The table contains 11 crystals that contain iodine. For each crystal it shows the elastic constant C12, elastic constant C13, elastic constant C11 and elastic constant C33, calculated with SevenNet-0+D3(BJ) in SevenNet.

| crystal | structure | C12 (GPa) | C13 (GPa) | C11 (GPa) | C33 (GPa) |
|---|---|---|---|---|---|
| ZrPbI2O2 | P4mm | 41.7 | 19.8 | 110 | 43.1 |
| SrZrI2O2 | P4mm | 33.3 | 17.1 | 122 | 34.3 |
| BaZrI2O2 | P4mm | 33.0 | 15.4 | 115 | 29.7 |
| LaBiI2O2 | P4mm | 31.1 | 15.2 | 86 | 31.9 |
| Hg2ICl | I4mm | 16.8 | 14.0 | 16 | 59.6 |
| CaZrI2O2 | P4mm | 34.9 | 11.9 | 127 | 26.4 |
| Zn2PI | R3m | 36.2 | 11.4 | 64 | 41.1 |
| CdI2 | R-3m | 16.7 | 9.6 | 37 | 23.3 |
| MgI2 | CdI2 type | 15.9 | 6.2 | 41 | 18.1 |
| Sc2I3Br3 | R3 | 9.0 | 3.3 | 31 | 15.9 |
| K2CaH2I2 | P4/mmm | 14.9 | 1.6 | 33 | 25.9 |

Of all crystals in the table, Hg2ICl has the highest elastic constant C33 and Sc2I3Br3 the lowest. The table shows a tendency for the elastic constant C33 to increase with the elastic constant C13. Some crystals do not fit this tendency. SrZrI2O2 and Hg2ICl do not follow this tendency. SrZrI2O2 has the higher elastic constant C13 (17.1 GPa against 14.0 GPa), but its elastic constant C33 is lower (34.3 GPa against 59.6 GPa). The series CaZrI2O2 26.4 GPa, SrZrI2O2 34.3 GPa, BaZrI2O2 29.7 GPa differs in one element only, which moves down a group of the periodic table. Along the series the elastic constant C33 goes up at some steps and down at others.